Calculated maximum gap near the Fermi level, change in volume per atom and distance to the site's neighbours for point defects in crystals that contain nitrogen

I ran r2SCAN+rVV10 calculations in the unnamed plane-wave code for 10 point defects in crystals that contain nitrogen and collected their maximum gap near the Fermi level, change in volume per atom and distance to the site's neighbours in the table below.

```
crystal     crystal structure                                                                defect  max. gap near the Fermi level (eV)  change in volume (%)  mean distance to neighbours (Å)
Si3N4                    P31c                                            In-doped, cell of 28 atoms                                4.30                  4.89                             2.04
BN                   P6_3/mmc                                                              12.5% Ga                                2.64                 -0.16                             1.78
InAlN2                   P3m1  Si-doped, +1.5% biaxial strain in the (0001) plane, cell of 36 atoms                                1.59                 -1.56                             1.79
BaHfN2                 P4/nmm                                            Ti-doped, cell of 32 atoms                                1.49                 -1.38                             2.06
AlGaIn2N4                  Cm                                                                25% Si                                1.15                 -0.71                             1.78
AlGa2In3N6                 Cm                                            Ge-doped, cell of 36 atoms                                0.95                  0.43                             1.90
YSc2Al2N5                 R3m                                                               6.67% C                                0.57                  0.79                             2.31
YSc4AlN6                   C2                                                               4.17% C                                0.47                  0.53                             2.27
YScGaN3                  P3m1                                            Pb-doped, cell of 24 atoms                                0.29                  3.18                             2.38
InN               zinc blende                                                              12.5% Zr                                0.24                  1.05                             2.09
```

In-doped Si3N4 and Ti-doped BaHfN2 have nearly the same distance to the site's neighbours (2.04 Å and 2.06 Å) but clearly different maximum gaps near the Fermi level: 4.30 eV and 1.49 eV. On the whole, the maximum gap near the Fermi level is smaller where the distance to the site's neighbours is larger.

I note In-doped Si3N4 against AlGaIn2N4 with 25% Si as an exception: the distance to the site's neighbours is 2.04 Å vs. 1.78 Å, so the distance to the site's neighbours of In-doped Si3N4 is larger, while its maximum gap near the Fermi level, 4.30 eV, is larger than the 1.15 eV I get for AlGaIn2N4 with 25% Si. Taking only the 3 crystals that contain yttrium, I get a mean distance to the site's neighbours of 2.32 Å, against 1.92 Å for all other entries.